In this round I calculated density and lattice parameter a for 6 crystals of space group Pmm2 that contain carbon using MACE with MACE-MPA-0, and I list the values here. I list the mean atomic mass for reference. It comes from the chemical formula, not from the calculations.

```
crystal       density (g/cm³)  mean atomic mass (u)  a (Å)
Zr2TiNbSi2C2              5.5                 50.43  3.146
NbCrW2C4                 11.4                 70.08  2.886
ZrWC2                    10.7                 74.77  2.892
NbWC2                    11.4                 75.19  2.872
NbWSiC                    9.8                 79.21  2.833
HfTaCN                   13.5                 96.36  2.886
```

I find the largest lattice parameter a for Zr2TiNbSi2C2, at 3.146 Å, and the smallest lattice parameter a for NbWSiC, at 2.833 Å. Broadly, a crystal with a larger lattice parameter a has a lower mean atomic mass in these results. The trend fails for HfTaCN and NbWC2. HfTaCN leads in lattice parameter a, 2.886 Å to 2.872 Å, and yet its mean atomic mass of 96.36 u is higher than the 75.19 u of NbWC2. ZrWC2 and HfTaCN have nearly the same lattice parameter a (2.892 Å and 2.886 Å), yet their mean atomic mass differs clearly, at 74.77 u against 96.36 u.